# Calculated surface energy and mean nearest-neighbour distance for films with (11-20) faces

This table contains calculated values of the surface energy and mean nearest-neighbour distance for 14 films with (11-20) faces. The calculations were made with MACE-MPA-0 in MACE 0.3.16.

| crystal | crystal structure | film | surface energy (J/m²) | mean nearest-neighbour distance (Å) |
|---|---|---|---|---|
| Zr2AuIrSn2(11-20) | R3m | 9.0 Å | 1.36 | 2.721 |
| TiW2(11-20) | CdI2 type | 8.9 Å | 2.77 | 2.695 |
| CuBi(11-20) | NiAs type | 4.4 Å | 0.51 | 2.624 |
| CoCu3(11-20) | R-3m | 6.2 Å | 1.71 | 2.442 |
| FeNi(11-20) | R-3m | 6.3 Å | 2.46 | 2.439 |
| NiCu(11-20) | R-3m | 7.4 Å | 2.08 | 2.436 |
| Al4AsP3(11-20) | R3m | 7.9 Å | 0.76 | 2.346 |
| AlInBAs3(11-20) | P3m1 | 7.9 Å | 0.21 | 2.292 |
| ZrHfC2(11-20) | P-6m2 | 5.0 Å | 2.99 | 2.202 |
| TaNbC2(11-20) | P-6m2 | 4.6 Å | 2.31 | 2.141 |
| ScInO3(11-20) | R3c | 10.9 Å | 1.32 | 2.071 |
| Zn2CdO3(11-20) | P3m1 | 5.1 Å | 0.76 | 1.962 |
| MgZn2O3(11-20) | P3m1 | 8.1 Å | 1.08 | 1.946 |
| Ga3AlN4(11-20) | P3m1 | 4.8 Å | 1.75 | 1.869 |

Sorting by the mean nearest-neighbour distance does not bring the surface energy into any recognisable order.